Point defects in crystals that contain oxygen: maximum atomic spin moment and maximum gap near the Fermi level

The table lists the maximum atomic spin moment and maximum gap near the Fermi level of 9 point defects in crystals that contain oxygen, calculated with DSH in the unnamed code. Before these calculations, all structures had been relaxed with r2SCAN.

```
crystal	crystal structure	defect	max. spin moment of an atom (μB)	max. gap near the Fermi level (eV)
GeNi2O4	spinel	Cl-doped, cell of 56 atoms	1.831	2.147
WO3	P4/nmm	25% Hf	1.153	2.037
CdSnO3	R-3	N-doped, cell of 40 atoms	0.770	3.201
ZrO2	Pca2_1	25% Ca	0.765	2.391
InGaZnO4	R3m	Na-doped, cell of 49 atoms	0.574	2.362
SrSc2O4	Cmcm	K-doped, cell of 42 atoms	0.518	3.071
ScTaO4	P2/c	12.5% Hf	0.436	5.293
MgAl2O4	spinel	Ge-doped, cell of 56 atoms	0.302	4.771
Ag2SO3	P2_1/c	Bi-doped, cell of 48 atoms	0.251	2.785
```

Crystals with a larger maximum gap near the Fermi level mostly have a smaller maximum atomic spin moment. N-doped CdSnO3 departs from this pattern relative to Na-doped InGaZnO4. Its maximum gap near the Fermi level is larger, 3.201 eV against 2.362 eV, while its maximum atomic spin moment is larger, 0.770 μB against 0.574 μB. At 5.293 eV, the maximum gap near the Fermi level of ScTaO4 with 12.5% Hf is the largest in the table. The smallest is that of WO3 with 25% Hf, at 2.037 eV.